Longitudinal speed of sound and bulk modulus across crystals of four elements

The following table gives longitudinal speed of sound and bulk modulus for 9 crystals of four elements. The values were obtained from PET-MAD-S 1.6 calculations performed with UPET 0.3.1.

```
crystal	longitudinal speed of sound (km/s)	bulk modulus (GPa)
Sc2Ga2InN5 (R-3m)	7.56	218.2
Zr4Hf4C3N5 (Cm)	6.42	209.3
ScV2IN2 (P-6m2)	6.27	139.4
AlGa5As2N4 (P3m1)	6.01	122.1
GaCu2BS4 (I-4)	6.01	92.7
AlGa2SbN2 (Cm)	5.70	107.6
BeCdSn2P4 (I-4)	5.19	69.5
ZnCdHgSe3 (P3m1)	3.44	50.9
SrAu2SiS4 (I222)	2.85	31.4
```

- As a rule, though not without exception, the crystals with a higher longitudinal speed of sound also show a higher bulk modulus.
- The tendency does not hold for GaCu2BS4 and AlGa2SbN2. Although GaCu2BS4 has a higher longitudinal speed of sound (6.01 km/s, against 5.70 km/s for AlGa2SbN2), its bulk modulus of 92.7 GPa is lower than the 107.6 GPa of AlGa2SbN2.
- The bulk modulus ranges from 31.4 GPa for SrAu2SiS4 to 218.2 GPa for Sc2Ga2InN5.
- Averaged over the 5 crystals that contain nitrogen, the bulk modulus is 159.3 GPa. For the remaining crystals the mean is 61.1 GPa.